**Crystals of space group Pmn2_1 compared by volume per atom and effective electron mass**

For 6 crystals of space group Pmn2_1, the volume per atom and effective electron mass were calculated in CP2K 2026.2 at the rev-vdW-DF2 level and are listed below. The mean atomic mass is not a calculated result. It follows directly from the formula.

```
crystal    volume per atom (Å³)  mean atomic mass (u)  electron mass (mₑ)
SiSnS2F2                 20.869                  41.5                0.92
Zn3WN4                   12.456                  54.5                0.82
SrSiS2F2                 20.186                  36.3                0.55
Bi2Se2IBr                32.523                 130.5                0.29
Ge2SeS                   22.819                  64.1                0.29
GeSnSe2                  26.740                  87.3                0.25
```

By and large, effective electron mass decreases as volume per atom increases across these crystals. Compare SiSnS2F2 with Zn3WN4. The volume per atom of SiSnS2F2 is larger (20.869 Å³ against 12.456 Å³), yet its effective electron mass (0.92 mₑ) is larger than that of Zn3WN4 (0.82 mₑ). For the 3 entries that contain selenium, the mean effective electron mass comes to 0.28 mₑ. For the rest it is 0.76 mₑ.